Calculated Poisson's ratio and Young's modulus for crystals of two elements

Here I have collected Poisson's ratio and Young's modulus for 8 crystals of two elements. All values were calculated with PBE+SOC, using SIESTA.

\begin{tabular}{lrr}
\hline
crystal & Poisson's ratio & Young's modulus (GPa) \\
\hline
CsF (zinc blende) & 0.43 & 9 \\
CsF (P6\_3/mmc) & 0.40 & 12 \\
MgTe (zinc blende) & 0.33 & 35 \\
BaSe (rock salt) & 0.25 & 56 \\
BaS (rock salt) & 0.26 & 63 \\
BaO (rock salt) & 0.26 & 100 \\
InN (zinc blende) & 0.31 & 125 \\
ZrN (rock salt) & 0.25 & 364 \\
\hline
\end{tabular}

On the whole, the Young's modulus falls as the Poisson's ratio rises: where the Poisson's ratio is higher, the Young's modulus is mostly lower. The tendency does not hold for InN and BaSe. Although InN has the higher Poisson's ratio, 0.31 compared with 0.25, its Young's modulus of 125 GPa is higher than the 56 GPa of BaSe. For the 3 entries that contain barium, the mean Poisson's ratio is 0.26. The remaining entries give 0.34.